## Density and mean nearest-neighbour distance for a set of crystals of space group Pmm2

The density and mean nearest-neighbour distance shown below were computed for 8 crystals of space group Pmm2 using PBE+D3(BJ) in VASP 6.6.1. The mean atomic mass listed in the table follows from the formula alone and was not computed.

| crystal | mean atomic mass (u) | density (g/cm³) | mean nearest-neighbour distance (Å) |
|---|---|---|---|
| AlAuTeSe | 107.63 | 7.5 | 2.6513 |
| VCuPCl | 45.23 | 5.0 | 2.4282 |
| NaAlSeO | 36.24 | 3.1 | 2.1402 |
| ReMoSeS3 | 76.22 | 7.2 | 2.4130 |
| W3SnSe8 | 108.50 | 8.4 | 2.5583 |
| Nb2WMoSe8 | 91.45 | 7.5 | 2.5474 |
| AlInBiSb | 118.14 | 7.3 | 2.9431 |
| Al2B2SbAsN2 | 37.53 | 3.8 | 1.9167 |

On the whole, the mean atomic mass is higher where the mean nearest-neighbour distance is larger, although the trend is not strict. An example of an exception is provided by AlAuTeSe and W3SnSe8. The mean nearest-neighbour distance is larger for AlAuTeSe (2.6513 Å) than for W3SnSe8 (2.5583 Å), but the mean atomic mass is lower for AlAuTeSe, at 107.63 u against 108.50 u. In terms of mean nearest-neighbour distance, the table spans from Al2B2SbAsN2, at 1.9167 Å, up to AlInBiSb, at 2.9431 Å.